**Volume per atom and elastic constant C13 computed for crystals that contain scandium**

For 8 crystals that contain scandium, the volume per atom and elastic constant C13 were calculated at the PBE level using GPAW. The results are collected in the following table. The mean atomic mass is not a result of the calculations. It follows directly from the chemical formula.

| crystal | structure | volume per atom (Å³) | C13 (GPa) | mean atomic mass (u) |
|---|---|---|---|---|
| ScBN2 | P4/mmm | 9.350 | 129 | 20.9 |
| ScAlN2 | P3m1 | 12.556 | 121 | 25.0 |
| ScN | P6_3/mmc | 13.481 | 89 | 29.5 |
| Sc2SeO2 | I4/mmm | 14.990 | 37 | 40.2 |
| ScAsO4 | I-4 | 22.985 | 6 | 30.6 |
| Sc2PBrCl2 | P4/mmm | 23.935 | 12 | 45.3 |
| ScAlAs2 | P3m1 | 26.214 | 47 | 55.4 |
| Sc2PI3 | P4/mmm | 30.297 | 9 | 83.6 |

The elastic constant C13 ranges from 6 GPa for ScAsO4 to 129 GPa for ScBN2. In general, the larger the volume per atom, the lower the elastic constant C13, although the trend is not strict. Compare ScAlAs2 and ScAsO4: the volume per atom is 26.214 Å³ for ScAlAs2 and 22.985 Å³ for ScAsO4, so ScAlAs2 has the larger volume per atom. Its elastic constant C13, however, is higher: 47 GPa against 6 GPa. Split the table into the 3 crystals that contain nitrogen and the rest. The mean elastic constant C13 is 113 GPa for the first group and 22 GPa for the second. PBE usually gives volumes slightly larger than measured, and therefore densities slightly too low.